Quantum ESPRESSO was used with WC to calculate the effective hole mass, effective electron mass and minimum direct gap of 9 crystals that contain oxygen. The table gives the results. The geometries were not relaxed in these runs. They had been relaxed with r2SCAN before. Mean atomic mass depends only on the formula. It is not a result of the calculations.

\begin{tabular}{lrrrr}
\hline
crystal & hole mass (mₑ) & electron mass (mₑ) & mean atomic mass (u) & minimum direct gap (eV) \\
\hline
Ta2PbBi2O9 (I4/mmm) & 0.84 & 0.457 & 81 & 2.63 \\
ZrHfPb2O6 (R3m) & 0.86 & 0.349 & 78 & 2.97 \\
Ta3SbN4O4 (Cm) & 1.28 & 1.556 & 65 & 2.34 \\
Al2AgAuO4 (P-6m2) & 0.46 & 0.526 & 53 & 1.83 \\
LaAl2BiO6 (P-3m1) & 1.95 & 0.447 & 50 & 2.47 \\
La2YAl3O9 (P-3m1) & 0.83 & 0.494 & 39 & 3.42 \\
YAlO3 (cubic perovskite) & 0.73 & 0.448 & 33 & 3.42 \\
TiO2 (Pbca) & 1.49 & 1.281 & 27 & 2.29 \\
Mg4SiGeO8 (P3m1) & 3.69 & 0.411 & 23 & 3.99 \\
\hline
\end{tabular}

Where the effective electron mass is larger, the minimum direct gap is mostly smaller. La2YAl3O9 and LaAl2BiO6 break the tendency. With 0.494 mₑ, the effective electron mass of La2YAl3O9 is larger than the 0.447 mₑ of LaAl2BiO6. Its minimum direct gap, 3.42 eV, is larger than the 2.47 eV of LaAl2BiO6. The tendency fails for Ta3SbN4O4 and Al2AgAuO4 too. With 1.556 mₑ against 0.526 mₑ, Ta3SbN4O4 has the larger effective electron mass. Its minimum direct gap, 2.34 eV, is larger than the 1.83 eV found for Al2AgAuO4. The effective electron mass is almost equal for LaAl2BiO6 (0.447 mₑ) and YAlO3 (0.448 mₑ). The minimum direct gap is not: 2.47 eV for LaAl2BiO6, 3.42 eV for YAlO3.